Below we give the net spin moments per atom for 8 crystals that contain iron, as calculated with vdW-DF-C09 in SIESTA. All calculations use structures that we first relax with PBEsol. We derive the mean atomic mass from each formula, independently of the calculations.

```
crystal             net moment per atom (μB)  mean atomic mass (u)
Fe3Co4Ni4Pt (Pmm2)                       1.4                  69.4
Fe9Pd2Pt (P4/mmm)                        2.1                  75.9
FeNi3 (Cu3Au type)                       1.2                  58.0
MnFe3Co2 (P-3m1)                         2.0                  56.7
FeCoO2 (P3m1)                            1.7                  36.7
Fe2P (Pnma)                              0.5                  47.6
GaFe3 (Fm-3m)                            1.5                  59.3
Fe4CoNi (Pm)                             2.1                  56.8
```

We find no clear trend linking the mean atomic mass to the net spin moment per atom across these crystals. The 4 crystals that contain cobalt have a mean net spin moment per atom of 1.8 μB, and the remaining ones a mean net spin moment per atom of 1.3 μB.